## Crystals that contain platinum: density of states near the Fermi level, maximum atomic spin moment and degree of spin polarisation near the Fermi level

This table holds calculated density of states near the Fermi level, maximum atomic spin moment and degree of spin polarisation near the Fermi level for 11 crystals that contain platinum. The calculations used optB86b-vdW and were run in VASP 6.6.1. The crystal structures were relaxed beforehand with PBEsol. Whether every crystal here can be made is not shown by these calculations. Some are known only on paper.

| crystal | DOS within 0.2 eV of the Fermi level (states/eV per atom) | max. spin moment of an atom (μB) | degree of spin polarisation (%) |
|---|---|---|---|
| Ni3Pt (Cu3Au type) | 1.642 | 0.7 | 59.0 |
| Ni2Pt (Immm) | 1.508 | 0.7 | 66.4 |
| Al2Co3Pt3 (Fmmm) | 1.113 | 1.5 | 69.0 |
| Fe3Co2Pt (P-3m1) | 1.079 | 2.7 | 74.3 |
| Fe2Pt (R32) | 1.068 | 2.7 | 52.2 |
| MnFe5Co2NiPt (Pm) | 1.023 | 2.7 | 22.6 |
| FePt3 (R-3m) | 1.008 | 2.9 | 2.4 |
| MnFePt6 (P4/mmm) | 0.872 | 3.7 | 2.1 |
| MnFeCoPt (P4mm) | 0.840 | 3.4 | 38.8 |
| MnPt3 (Cu3Au type) | 0.806 | 3.7 | 27.6 |
| MnAl5Co2NiPt (Pm) | 0.482 | 1.1 | 7.1 |

Crystals with a higher density of states near the Fermi level mostly have a higher degree of spin polarisation near the Fermi level as well. Ni3Pt and Fe3Co2Pt go against this tendency. Ni3Pt has the higher density of states near the Fermi level of the two (1.642 states/eV per atom against 1.079 states/eV per atom). Yet its degree of spin polarisation near the Fermi level is lower: 59.0 % against 74.3 %. Of all crystals listed, Fe3Co2Pt has the highest degree of spin polarisation near the Fermi level (74.3 %) and MnFePt6 the lowest (2.1 %). Averaged over the 5 crystals that contain manganese, the degree of spin polarisation near the Fermi level is 19.6 %. Over the remaining crystals it is 53.9 %.